This table contains calculated values of net spin moment per atom, volume per atom, degree of spin polarisation near the Fermi level and formation energy for 6 crystals of three elements. All calculations were done in Quantum ESPRESSO 7.5 using PBEsol.

| crystal | structure | net moment per atom (μB) | volume per atom (Å³) | degree of spin polarisation (%) | formation energy (eV/atom) |
|---|---|---|---|---|---|
| NbCrTe4 | Cmmm | 0.424 | 26.7 | 20 | −0.110 |
| V3As2Se3 | P-62m | 0.397 | 17.1 | 41 | −0.286 |
| FeNiPt2 | P-6m2 | 1.045 | 13.2 | 60 | −0.084 |
| Mn2AsP | Pmn2_1 | 0.740 | 12.6 | 49 | −0.510 |
| FeNiPt | P3m1 | 1.256 | 12.6 | 57 | −0.053 |
| Fe3Co3Pd | R3 | 1.893 | 11.5 | 62 | 0.064 |

A larger volume per atom usually goes together with a smaller net spin moment per atom in this table. NbCrTe4 has a larger volume per atom than V3As2Se3 (26.7 Å³ against 17.1 Å³), but its net spin moment per atom is larger (0.424 μB against 0.397 μB). The volume per atom ranges from 11.5 Å³ for Fe3Co3Pd to 26.7 Å³ for NbCrTe4.